Summary: bulk modulus, lattice parameter a and shear modulus of crystals of space group I-4 that contain selenium

The table lists the bulk modulus, lattice parameter a and shear modulus of 8 crystals of space group I-4 that contain selenium, which I calculated with PET-OMAD-S in UPET.

| crystal | bulk modulus (GPa) | a (Å) | shear modulus (GPa) |
|---|---|---|---|
| HfSnSe4 | 13 | 5.88 | 7.24 |
| HfHg2Se4 | 24 | 5.78 | 11.04 |
| GaAgSiSe4 | 35 | 5.82 | 17.51 |
| Li2AlInSe4 | 36 | 5.89 | 14.87 |
| GaAuSiSe4 | 39 | 5.72 | 19.58 |
| GaCuSiSe4 | 44 | 5.55 | 26.85 |
| NaBeAgSnSe4 | 46 | 5.48 | 12.94 |
| ZnCuAgSiSe4 | 66 | 5.57 | 22.91 |

As a tendency, the crystals whose bulk modulus is higher have a smaller lattice parameter a. Li2AlInSe4 and HfHg2Se4 go against this. Li2AlInSe4 has the higher bulk modulus of the two (36 GPa against 24 GPa), but its lattice parameter a of 5.89 Å is larger than the 5.78 Å of HfHg2Se4. Along GaCuSiSe4 5.55 Å, GaAgSiSe4 5.82 Å, GaAuSiSe4 5.72 Å, one element goes down a group of the periodic table, and the lattice parameter a rises at some steps and falls at others. The 3 crystals that contain silver have a mean lattice parameter a of 5.62 Å, the others one of 5.76 Å. Of all entries, Li2AlInSe4 shows the largest lattice parameter a, at 5.89 Å, while the smallest lattice parameter a belongs to NaBeAgSnSe4, at 5.48 Å.